Density, volume per atom and formation energy of crystals that contain carbon

The table below lists density, volume per atom and formation energy for 20 crystals that contain carbon, calculated with LDA in VASP.

| crystal | structure | density (g/cm³) | volume per atom (Å³) | formation energy (eV/atom) |
|---|---|---|---|---|
| Si3Ge3C2 | P3m1 | 3.98 | 17.03 | 0.9954 |
| Ge5C3 | P-43m | 5.81 | 14.26 | 0.6296 |
| GeC | wurtzite | 5.91 | 11.89 | 0.4211 |
| WMoSi2C4 | P3m1 | 7.01 | 11.38 | 0.3026 |
| In2CS | P3m1 | 5.67 | 20.03 | 0.2315 |
| Nb2Si2Ge3C | Cmm2 | 6.08 | 16.10 | 0.2256 |
| SiC | Pnnm | 3.12 | 10.68 | 0.1013 |
| Co2C | Pnnm | 8.36 | 8.60 | -0.0367 |
| Cr2GeC | P6_3/mmc | 7.40 | 10.58 | -0.1713 |
| Mg2Co3Ni3C2 | P-4m2 | 6.89 | 10.25 | -0.1871 |
| TiNb2C | P6_3/mmc | 7.01 | 14.55 | -0.2548 |
| VMoC | P3m1 | 7.82 | 11.25 | -0.3620 |
| TiVC2 | P-6m2 | 4.72 | 10.81 | -0.4800 |
| TiMoC | P3m1 | 7.13 | 12.09 | -0.5113 |
| Ta4NbC5 | R-3m | 13.43 | 10.84 | -0.6594 |
| HfTi2C3 | Immm | 8.16 | 10.53 | -0.9107 |
| V6CN2 | P-31m | 6.27 | 10.17 | -1.0260 |
| TaNb2CN2 | Immm | 10.69 | 10.54 | -1.1601 |
| Nb5CN4 | R-3m | 8.45 | 10.46 | -1.2745 |
| ZrNbCN | I4_1md | 7.65 | 11.41 | -1.2774 |

The highest formation energy in the table is that of Si3Ge3C2, at 0.9954 eV/atom, and the lowest is that of ZrNbCN, at -1.2774 eV/atom. The data indicate that a lower density is usually found alongside a higher formation energy. Against the tendency, Co2C shows a higher formation energy than V6CN2 (-0.0367 eV/atom against -1.0260 eV/atom) together with a higher density (8.36 g/cm³ against 6.27 g/cm³). Another exception is found for WMoSi2C4 and TiVC2. Although WMoSi2C4 has the higher formation energy (0.3026 eV/atom, against -0.4800 eV/atom for TiVC2), its density of 7.01 g/cm³ is higher than that of TiVC2, which is 4.72 g/cm³. A mean formation energy of -1.1845 eV/atom is found for the 4 crystals that contain nitrogen, and one of -0.0416 eV/atom for the others.